**Calculated ionisation energy, electron affinity, surface energy and band gap of films that contain germanium**

PBE calculations in Quantum ESPRESSO give the ionisation energy, electron affinity, surface energy and band gap shown below for 17 films that contain germanium.

```
crystal          crystal structure    film  ionisation energy (eV)  electron affinity (eV)  surface energy (J/m²)  band gap (eV)
SiGe2Pb3(11-20)               P3m1   4.5 Å                   4.403                   4.058                    0.4            0.3
GeSnN2(010)                   Ima2   3.9 Å                   4.958                   3.879                    1.0            1.1
Ge2TeS(010)                     Cm   4.0 Å                   5.001                   3.944                    0.2            1.1
ZnGeN2(11-20)                  R3m   9.7 Å                   5.351                   5.052                    1.1            0.3
Ag2GeS3(010)                Cmc2_1  10.6 Å                   5.635                   4.685                    0.2            0.9
Ge4Se5S3(100)                   C2   5.1 Å                   5.689                   4.401                    0.1            1.3
CsGeCl3(11-20)                 R3m   7.7 Å                   5.957                   2.721                    0.0            3.2
GeSe2(110)                   I-42d  15.0 Å                   6.119                   4.712                    0.4            1.4
MgGeO3(100)                   C2/m  11.6 Å                   6.804                   5.050                    0.6            1.8
Ge2N2O(110)                   Imm2  11.8 Å                   6.832                   5.139                    1.5            1.7
Ga2Ge2O7(001)                 C2/c   4.6 Å                   6.852                   4.149                    0.9            2.7
SrMoGeO6(11-20)               P312  10.3 Å                   7.094                   4.897                    0.6            2.2
GeO2(001)                     Pa-3   4.8 Å                   7.504                   6.297                    0.9            1.2
GeSnO4(100)                 Pmn2_1   6.2 Å                   7.597                   6.359                    1.1            1.2
HfGeO4(100)                   Cmmm   9.9 Å                   7.664                   7.041                    0.9            0.6
CsRbGeF6(110)                F-43m  12.7 Å                   8.100                   2.283                    0.1            5.8
TiGe2O6(001)                    C2  17.6 Å                   8.122                   4.180                    0.4            3.9
```

The largest electron affinity belongs to HfGeO4(100) (7.041 eV), the smallest to CsRbGeF6(110) (2.283 eV). Crystals whose electron affinity is larger tend to have a higher surface energy as well. One case against the tendency is GeSe2(110) versus GeSnN2(010): electron affinity 4.712 eV against 3.879 eV, but surface energy 0.4 J/m² against 1.0 J/m², so the surface energy of GeSe2(110) is lower. Crystals that contain oxygen (8 in all) average 5.389 eV in electron affinity, against 3.971 eV for the remaining ones.